The table below lists the electron affinity, band gap and ionisation energy of 13 films that contain hafnium, calculated with r2SCAN in VASP. The structures used here are those obtained from a relaxation with PBE.

| crystal | crystal structure | film | electron affinity (eV) | band gap (eV) | ionisation energy (eV) |
|---|---|---|---|---|---|
| ZrHfTi2O8(100) | I-4m2 | 3.4 Å | 3.7 | 3.70 | 7.364 |
| HfSnO4(100) | P-42_1m | 9.7 Å | 5.4 | 2.87 | 8.223 |
| HfPtSe2S2(110) | Imm2 | 15.8 Å | 5.4 | 0.40 | 5.835 |
| Hf2SeO3(100) | – | 10 Å, Se at the surface | 4.8 | 1.24 | 5.999 |
| HfTiC2(10-10) | R-3m | 3.7 Å | 3.4 | 0.59 | 3.957 |
| HfGeO4(001) | I4_1/a | 5.3 Å | 4.0 | 3.76 | 7.766 |
| MgHfN2(110) | I-42d | 8.6 Å | 2.4 | 1.64 | 4.065 |
| HfVO4(110) | I4_1md | 4.7 Å | 4.9 | 0.30 | 5.154 |
| HfO2(010) | P2_1/c | 5.2 Å | 1.6 | 2.41 | 4.057 |
| Li2HfN2(10-11) | P-3m1 | 10.0 Å | 2.0 | 1.47 | 3.513 |
| HfSi2O6(001) | – | 8 Å, Hf at the surface | 1.2 | 1.46 | 2.705 |
| CaHfTeO2(100) | I4mm | 3.8 Å | 2.5 | 2.02 | 4.527 |
| SrHfO3(100) | I4/mcm | 5.8 Å | 1.4 | 4.14 | 5.545 |

Of the crystals in the table, HfSnO4(100) has the highest ionisation energy (8.223 eV) and HfSi2O6(001) the lowest (2.705 eV). On the whole, the ionisation energy is higher where the electron affinity is larger, though the tendency is not strict. The tendency does not hold for HfTiC2(10-10) and SrHfO3(100). Although the electron affinity of HfTiC2(10-10) is larger (3.4 eV, compared with 1.4 eV), its ionisation energy of 3.957 eV is lower than the 5.545 eV of SrHfO3(100).